Calculated values, PET-OMat-S in UPET: mean nearest-neighbour distance, Debye temperature and estimated Vickers hardness for 10 crystals of space group Imm2, one row per crystal.

```
crystal,mean nearest-neighbour distance (Å),elastic Debye temperature (K),estimated Vickers hardness (GPa)
Ga2In3Sb4As,2.7280,208.72,3.26
GaIn2Sb2P,2.5998,228.77,3.65
AlIn2SbAs2,2.6353,246.87,3.96
Ga4InSb2As3,2.5740,258.29,4.37
In2BSbAs2,2.3347,271.85,4.92
Ga3Sb2P,2.4939,283.64,5.00
AlGa2SbAs2,2.5360,298.59,5.06
AlGa2As2N,2.2415,397.13,7.50
Ga7As2P3N2,2.2601,409.87,7.90
AlGa2AsN2,2.0270,484.39,9.85
```

I get the smallest mean nearest-neighbour distance for AlGa2AsN2 (2.0270 Å) and the largest mean nearest-neighbour distance for Ga2In3Sb4As (2.7280 Å). As a rough rule, a higher estimated Vickers hardness comes with a smaller mean nearest-neighbour distance in these crystals. I note AlGa2SbAs2 as an exception. Against In2BSbAs2, it has the higher estimated Vickers hardness (5.06 GPa against 4.92 GPa), while its mean nearest-neighbour distance is larger (2.5360 Å against 2.3347 Å). These calculations don't tell me whether all of these crystals can actually be made. Some exist only on paper.